The following table reports calculated distance to the site's neighbours, change in volume per atom and substitution energy for 9 point defects in crystals that contain silicon, obtained with PET-OMat-S in UPET.

```
crystal     crystal structure                      defect  mean distance to neighbours (Å)  change in volume (%)  substitution energy (eV)
Co2NiSi6                P-3m1  Zn-doped, cell of 36 atoms                             2.43                  0.99                       1.0
Cu2HgSiTe4              I-42m  Bi-doped, cell of 40 atoms                             3.06                  1.37                       0.9
LuRu2Si2               I4/mmm  Ni-doped, cell of 25 atoms                             2.42                 -0.51                       2.3
WSi2                   P6_222  Au-doped, cell of 27 atoms                             2.69                  2.03                       1.4
ZrSiO4               I4_1/amd  Bi-doped, cell of 48 atoms                             2.06                  3.85                       8.8
Ir4SiGe3                   R3  Al-doped, cell of 32 atoms                             2.83                  0.06                      -0.7
HfSi                     Pnma  Zr-doped, cell of 32 atoms                             2.77                  0.19                      -0.3
RuWSi                   P-62m  Ge-doped, cell of 27 atoms                             2.41                  0.66                       1.1
Be2SiGeP4                 I-4  Sn-doped, cell of 32 atoms                             2.49                  2.44                       2.3
```

Values of the substitution energy span the interval between -0.7 eV, found for Al-doped Ir4SiGe3, and 8.8 eV, found for Bi-doped ZrSiO4. The substitution energy and the distance to the site's neighbours are inversely correlated: where the substitution energy is higher, the distance to the site's neighbours is usually smaller. For Sn-doped Be2SiGeP4 and Ge-doped RuWSi the trend is reversed: Sn-doped Be2SiGeP4 has the higher substitution energy of the two (2.3 eV against 1.1 eV), while its distance to the site's neighbours is larger (2.49 Å against 2.41 Å).